**Band gaps of crystals that contain ruthenium**

Here are calculated values for 7 crystals that contain ruthenium, covering band gaps, obtained with PBEsol using PySCF. The geometries used here come from an earlier relaxation with r2SCAN. The mean atomic mass in the table is not a calculated result but follows directly from the formula.

```
crystal     structure  band gap (eV)  mean atomic mass (u)
TaRuAs   half-Heusler           0.47                   119
TaRuBi   half-Heusler           0.51                   164
TaRuP    half-Heusler           0.52                   104
Ru2SiGe       Heusler           0.00                    76
RuSi        NiAs type           0.00                    65
MnAlRu2       Heusler           0.00                    71
TaRuSb   half-Heusler           0.62                   135
```

Crystals with a larger band gap tend to have a higher mean atomic mass as well, though the trend is not strict. The trend breaks for TaRuP relative to TaRuAs, where a larger band gap (0.52 eV rather than 0.47 eV) comes with a mean atomic mass that is lower, namely 104 u rather than 119 u.